For 8 crystals that contain aluminium, we calculated the shear modulus, formation energy and Debye temperature with r2SCAN in VASP 6.6.1, and the results are gathered in the table below.

| crystal | shear modulus (GPa) | formation energy (eV/atom) | elastic Debye temperature (K) |
|---|---|---|---|
| AlIn2Sb3 (C222_1) | 25.6 | −0.2463 | 229 |
| AlCdAsSe (R3m) | 28.4 | −0.6784 | 276 |
| AlPt (P2_13) | 84.1 | −1.1233 | 352 |
| Al4SbAs3 (P-43m) | 41.3 | −0.5061 | 373 |
| Al4AsP3 (P-43m) | 50.4 | −0.7142 | 516 |
| BaSrNbAlO6 (F-43m) | 112.7 | −3.3078 | 622 |
| Al4SeC2S (I-4) | 71.9 | −0.6754 | 625 |
| Al4PN3 (P-43m) | 97.1 | −1.1412 | 811 |

Crystals with a higher shear modulus mostly have a lower formation energy, although this is a tendency rather than a strict rule. An exception appears with Al4SbAs3 and AlCdAsSe. The formation energy of Al4SbAs3 is higher (−0.5061 eV/atom, against −0.6784 eV/atom for AlCdAsSe), even though Al4SbAs3 has the higher shear modulus (41.3 GPa, against 28.4 GPa). The formation energy ranges from −3.3078 eV/atom for BaSrNbAlO6 up to −0.2463 eV/atom for AlIn2Sb3.